For 14 crystals that contain gallium, the elastic constant C13, density and elastic constant C11 were calculated with PET-MAD-S 1.6 using UPET, and the table gives the results.

| crystal | C13 (GPa) | density (g/cm³) | C11 (GPa) |
|---|---|---|---|
| Ga2Pd (I4/mcm) | 77 | 8.43 | 130.8 |
| GaAgO2 (R-3m) | 74 | 7.26 | 247.2 |
| Ga2InAg3C3 (P-62m) | 34 | 7.03 | 207.6 |
| Ga2TeS (R-3m) | 40 | 5.78 | 89.6 |
| AlGa4N5 (I-4) | 149 | 5.58 | 317.9 |
| Sc2AlGaSb4 (P4/mmm) | 31 | 5.57 | 100.0 |
| Ga2SbBr (R-3m) | 19 | 5.55 | 51.3 |
| GaIn2As3 (P3m1) | 32 | 5.46 | 99.4 |
| Sc2AlGaN4 (R3m) | 91 | 5.02 | 458.0 |
| SrGa2 (P6/mmm) | 24 | 4.95 | 111.1 |
| Al3Ga4As4N3 (R3m) | 57 | 4.79 | 145.1 |
| LiSc2Ga2 (P4/mbm) | 62 | 4.04 | 44.3 |
| AlGa3P4 (P-4m2) | 57 | 3.68 | 153.3 |
| Al2GaInBP5 (R3m) | 43 | 3.42 | 146.1 |

Of all entries, Ga2Pd reaches the highest density (8.43 g/cm³) and Al2GaInBP5 the lowest (3.42 g/cm³). No clear link between the elastic constant C13 and the density appears in these data. Such calculations leave open whether all of these crystals can be made. A few exist only on paper.